Listed below are 7 films with (001) faces, each with its surface energy and density of states near the Fermi level as calculated with PBE in SIESTA.

```
crystal       crystal structure    film  surface energy (J/m²)  DOS within 0.2 eV of the Fermi level (states/eV per atom)
Fe(001)                   Fd-3m   6.1 Å                  2.935                                                       0.94
Cu(001)                     fcc   5.3 Å                  1.798                                                       0.31
MoSi2(001)               I4/mmm  11.8 Å                  2.420                                                       0.34
W2Mo(001)                I4/mmm  14.2 Å                  4.237                                                       0.83
W(001)                      bcc  19.1 Å                  4.212                                                       0.72
MoGe(001)                 P2_13   5.0 Å                  1.457                                                       0.51
HfTi4N5(001)               Immm   7.6 Å                  2.804                                                       0.53
```

As a rule, the surface energy tends to be higher where the density of states near the Fermi level is higher. For Fe(001), the density of states near the Fermi level of 0.94 states/eV per atom exceeds the 0.83 states/eV per atom of W2Mo(001), yet its surface energy is lower, 2.935 J/m² against 4.237 J/m², contrary to the trend. Across the table, the surface energy is highest for W2Mo(001) (4.237 J/m²) and lowest for MoGe(001) (1.457 J/m²).